The table lists the elastic constant C13, elastic constant C33 and transverse speed of sound of 9 crystals of four elements, calculated with PET-OMat-S+D3(BJ) in UPET.

| crystal | structure | C13 (GPa) | C33 (GPa) | transverse speed of sound (km/s) |
|---|---|---|---|---|
| Rb4CdAsP | R3m | 7.8 | 32 | 1.390 |
| ZnCdHgSe3 | P3m1 | 36.3 | 92 | 1.619 |
| Zn6Te2Se3S | P3m1 | 32.5 | 115 | 2.133 |
| ZnAlGaSe4 | I-4 | 33.5 | 69 | 2.388 |
| ZrTiCo2Bi2 | P-4m2 | 67.1 | 262 | 2.607 |
| InBSbP | P3m1 | 33.1 | 185 | 2.778 |
| LuScB2S6 | R-3 | 55.8 | 79 | 2.855 |
| Al3CuP2Se2 | P-4m2 | 63.0 | 112 | 3.179 |
| Li2ZrSO6 | R3 | 118.0 | 269 | 4.936 |

The lowest transverse speed of sound in the table belonged to Rb4CdAsP (1.390 km/s), the highest to Li2ZrSO6 (4.936 km/s). On the whole, the elastic constant C13 rose with the transverse speed of sound, though not in every case. One exception was InBSbP: its transverse speed of sound was higher than that of ZnCdHgSe3 (2.778 km/s against 1.619 km/s), yet its elastic constant C13 was lower (33.1 GPa against 36.3 GPa). Averaged over the 3 crystals that contain sulfur, the transverse speed of sound was 3.308 km/s, compared with 2.327 km/s for the others.